The workflow computed density of states near the Fermi level and work function for 14 films with (11-20) faces. It used LDA as the method and VASP 6.6.1 as the program. The results are collected in the following table. Structure relaxation was done in a separate step with PBE.

| crystal | crystal structure | film | DOS within 0.2 eV of the Fermi level (states/eV per atom) | work function (eV) |
|---|---|---|---|---|
| IrRu(11-20) | WC type | 9.6 Å | 1.44 | 5.10 |
| CuRh(11-20) | WC type | 8.0 Å | 1.36 | 4.84 |
| TiAl(11-20) | WC type | 10.1 Å | 0.90 | 3.66 |
| LuYC(11-20) | – | 7 Å, Lu at the surface | 0.85 | 3.11 |
| TaNbC(11-20) | P3m1 | 4.7 Å | 0.85 | 3.80 |
| Ta3Nb2N5(11-20) | – | 7 Å, Nb at the surface | 0.54 | 4.28 |
| TaN(11-20) | WC type | 8.9 Å | 0.53 | 4.68 |
| Pd2TeSe(11-20) | P-6m2 | 6.1 Å | 0.50 | 5.06 |
| SnP(11-20) | P-3m1 | 4.2 Å | 0.47 | 4.67 |
| CaAl2GaAs(11-20) | P3m1 | 6.3 Å | 0.42 | 4.17 |
| Al3NiPt(11-20) | P3m1 | 6.2 Å | 0.40 | 4.84 |
| SiGe2Pb(11-20) | R3m | 10.6 Å | 0.35 | 4.76 |
| BaSi2(11-20) | CdI2 type | 10.2 Å | 0.33 | 3.28 |
| B4AsPN2(11-20) | R3m | 7.4 Å | 0.06 | 4.89 |

In this table, the density of states near the Fermi level and the work function show no clear relation.